Volume per atom, effective electron mass and density across crystals that contain sulfur

Below you'll find 14 crystals that contain sulfur with their volume per atom, effective electron mass and density. These are calculated values. The method was r2SCAN, run in GPAW 26.7.0.

```
crystal        structure  volume per atom (Å³)  electron mass (mₑ)  density (g/cm³)
GaAgTeS       I2_12_12_1                  25.8               0.129            5.433
AlGaCu2Se2S2          C2                  20.2               0.173            4.589
Ag3SBr               R32                  23.0               0.203            6.285
Zn2BeSeS2           P3m1                  18.8               0.212            4.161
BaAg2S2           I4/mmm                  22.9               0.218            6.045
HfTiSn2S8           C2/m                  22.7               0.263            4.385
Mg4TeSeS2             Cm                  26.1               0.266            2.930
AlCdS2Cl            P2/m                  22.8               0.279            3.474
Al2CdS4              I-4                  22.7               0.286            3.075
AlGaS2            I4/mcm                  21.0               0.289            3.185
IrHS2                R3m                  16.5               0.487            6.455
SrGeTeS6           P-31c                  24.9               0.568            3.563
Cu3PS4             I-42m                  17.3               0.587            4.194
GaAg2BiS4          I-42m                  24.7               0.609            5.224
```

Sorting by density doesn't bring the effective electron mass into any clear order. For effective electron mass, GaAg2BiS4 is at the top with 0.609 mₑ. GaAgTeS is at the bottom with 0.129 mₑ. Similar density doesn't mean similar effective electron mass here. Zn2BeSeS2 and Cu3PS4 have 4.161 g/cm³ and 4.194 g/cm³ for the first, and 0.212 mₑ and 0.587 mₑ for the second.